**Point defects in crystals that contain antimony: calculated distance to the site's neighbours and change in volume per atom**

Calculated with PET-OMat-S in UPET 0.3.1, the distance to the site's neighbours and change in volume per atom of 8 point defects in crystals that contain antimony are collected in the table below.

| crystal | crystal structure | defect | mean distance to neighbours (Å) | change in volume (%) |
|---|---|---|---|---|
| Ta2NbSbO10 | Cm | 10% N | 2.0164 | -0.33 |
| Al3Ga4SbAs6 | I-4m2 | 16.7% C | 2.1600 | -8.59 |
| CsSbO3 | cubic perovskite | 25% Sn | 2.1818 | 1.15 |
| Ga2SbP | R3m | 25% S | 2.4859 | 1.87 |
| MnPtSb | half-Heusler | As-doped, cell of 24 atoms | 2.6294 | -1.09 |
| Mo3Sb7 | Im-3m | 16.7% W | 2.8584 | 0.07 |
| TiSb2 | I4/mcm | Sn-doped, cell of 24 atoms | 2.9571 | 0.07 |
| BiSb | P2_1/m | 6.25% Pb | 3.2919 | -0.49 |

Across these crystals, change in volume per atom shows no clear dependence on distance to the site's neighbours. Distance to the site's neighbours ranges from 2.0164 Å for Ta2NbSbO10 with 10% N up to 3.2919 Å for BiSb with 6.25% Pb.